Point defects in crystals that contain cadmium: defect formation energy and outward shift of the neighbours

Calculations with PET-OMAD-S, run in UPET, supply the defect formation energy and outward shift of the neighbours of the 10 point defects in crystals that contain cadmium in the table.

| crystal | crystal structure | defect | defect formation energy (eV) | mean outward shift of neighbours (Å) |
|---|---|---|---|---|
| Mg3Cd | P6_3/mmc | Mg-on-Cd antisite, cell of 24 atoms | 0.506 | 0.021 |
| Zn5Cd | P-6m2 | Zn vacancy (site 3 of 3), cell of 23 atoms | 0.378 | −0.066 |
| CdHgTeSe | R3m | Te vacancy, cell of 27 atoms | 1.260 | −0.444 |
| Cd5HgTe3S3 | Pm | Cd vacancy (site 2 of 5), cell of 23 atoms | 2.215 | −0.340 |
| MgZnCdHgTe4 | I-4 | Zn-on-Mg antisite, cell of 32 atoms | 0.840 | −0.117 |
| MgCdSeS | R3m | S-on-Se antisite, cell of 28 atoms | −0.344 | −0.093 |
| MgCdHgTe3 | Imm2 | Hg vacancy, cell of 29 atoms | 1.694 | −0.335 |
| CdHg3Te4 | Pmm2 | Hg vacancy (site 2 of 4), cell of 31 atoms | 1.631 | −0.322 |
| CdHgSnS4 | I-4 | Cd-on-Hg antisite, cell of 35 atoms | −0.851 | −0.014 |
| MgZn2Cd2S5 | R3m | Cd-on-Zn antisite (site 1 of 2), cell of 30 atoms | 0.269 | 0.151 |

A higher defect formation energy usually goes with a smaller outward shift of the neighbours, although the trend is not strict. Compare the Mg-on-Cd antisite in Mg3Cd with the S-on-Se antisite in MgCdSeS: the defect formation energy of the Mg-on-Cd antisite in Mg3Cd, 0.506 eV, exceeds that of the S-on-Se antisite in MgCdSeS, −0.344 eV, yet the outward shift of the neighbours of the Mg-on-Cd antisite in Mg3Cd, 0.021 Å, is larger than the −0.093 Å of the S-on-Se antisite in MgCdSeS. The defect formation energy ranges from −0.851 eV for the Cd-on-Hg antisite in CdHgSnS4 to 2.215 eV for the Cd vacancy in Cd5HgTe3S3.

Each defect is neutral, and its energy counts atoms as exchanged with the pure elements.